Worked example: distance to the site's neighbours, change in volume per atom and density of states near the Fermi level for point defects in crystals that contain carbon

Each row of the table is one of 15 point defects in crystals that contain carbon. The columns give distance to the site's neighbours, change in volume per atom and density of states near the Fermi level, calculated with PBE and the program VASP 6.6.1.

```
crystal      crystal structure                                           defect  mean distance to neighbours (Å)  change in volume (%)  DOS within 0.4 eV of the Fermi level (states/eV per atom)
TiMo3CN3                  P3m1                                          16.7% W                            2.132                 0.358                                                      0.499
Ta2Si3C5                   R3m                        N-doped, cell of 30 atoms                            1.995                -0.738                                                      0.244
HfTiSiC                 Pmc2_1                        B-doped, cell of 32 atoms                            2.086                 0.530                                                      0.362
Ta2Nb4C3N3                P3m1                                         16.7% Si                            2.786                 4.166                                                      0.429
Si3Ge2Sn2C3               P3m1                        P-doped, cell of 30 atoms                            1.863                -2.797                                                      0.194
Si2GeC                     R3m                       Sb-doped, cell of 28 atoms                            2.572                 0.844                                                      0.230
Si4Ge5Sn2C                  Cm                       Bi-doped, cell of 24 atoms                            2.402                 1.448                                                      0.158
HfTiC                      R3m  25% P, +0.5% biaxial strain in the (0001) plane                            2.394                 2.236                                                      0.663
ScHfCN                     R3m                                            25% O                            2.333                -0.086                                                      0.118
ZrWC                      P3m1                       Mo-doped, cell of 27 atoms                            2.182                -1.557                                                      0.511
Hf3TiCN3                   R3m                                          16.7% B                            2.283                 2.312                                                      0.309
Ti2CN                   P4/mmm                                            10% O                            2.228                 0.232                                                      0.315
TaC                  rock salt                        N-doped, cell of 32 atoms                            2.305                -0.135                                                      0.303
ZrHf6C7                   R-3m                                         16.7% Sc                            2.358                 0.283                                                      0.226
WC                     WC type                                         12.5% Mo                            2.211                -0.135                                                      0.158
```

Of all the crystals, Ta2Nb4C3N3 with 16.7% Si has the largest distance to the site's neighbours, with 2.786 Å. At the other end stands P-doped Si3Ge2Sn2C3, with 1.863 Å. A tendency appears when we sort by the distance to the site's neighbours. As the distance to the site's neighbours becomes larger, the change in volume per atom mostly becomes larger. An example against the trend is N-doped TaC compared with B-doped HfTiSiC. With 2.305 Å against 2.086 Å, N-doped TaC has the larger distance to the site's neighbours. Its change in volume per atom, however, is smaller: -0.135 % against 0.530 %.